Below are 12 point defects in crystals that contain hafnium. For each, the table gives density of states near the Fermi level and substitution energy, calculated with r2SCAN in VASP.

\begin{tabular}{lrrrr}
\hline
crystal & crystal structure & defect & DOS within 0.4 eV of the Fermi level (states/eV per atom) & substitution energy (eV) \\
\hline
HfSi & Pnma & Ta-doped, cell of 32 atoms & 0.263 & 0.8 \\
SrHfSb2 & R-3m & Ge-doped, cell of 28 atoms & 0.202 & 0.9 \\
HfTi7Si8 & Pm & Nb-doped, cell of 32 atoms & 0.363 & 0.2 \\
Hf2Ge & I4/mcm & In-doped, cell of 24 atoms & 0.450 & 2.0 \\
Hf5Te4 & I4/m & Se-doped, cell of 27 atoms & 0.548 & -0.7 \\
Zr2Hf2C3N & R-3m & Pb-doped, cell of 32 atoms & 0.186 & 7.8 \\
Hf3CN2 & P2/m & S-doped, cell of 24 atoms & 0.256 & 2.8 \\
HfTi3C2N2 & P4/mmm & Ru-doped, cell of 32 atoms & 0.323 & 4.0 \\
HfW2 & cubic Laves & Re-doped, cell of 24 atoms & 0.397 & -0.6 \\
ZrHfCN & R3m & W-doped, cell of 28 atoms & 0.220 & 3.1 \\
Zr2HfCN2 & P-3m1 & B-doped, cell of 24 atoms & 0.259 & 1.0 \\
Hf5Si3 & P6\_3/mcm & Ge-doped, cell of 48 atoms & 0.454 & 0.1 \\
\hline
\end{tabular}

Compare the two ends. Pb-doped Zr2Hf2C3N shows the highest substitution energy, 7.8 eV. Se-doped Hf5Te4 shows the lowest substitution energy, −0.7 eV. Crystals with a higher density of states near the Fermi level mostly have a lower substitution energy. The trend is not strict. One exception is Ru-doped HfTi3C2N2 compared with Ge-doped SrHfSb2. The density of states near the Fermi level of Ru-doped HfTi3C2N2 is higher (0.323 states/eV per atom against 0.202 states/eV per atom). Its substitution energy, 4.0 eV, is still higher than the 0.9 eV of Ge-doped SrHfSb2. For these defects, the charge is zero. Their energies are given for exchange of atoms with the pure elements.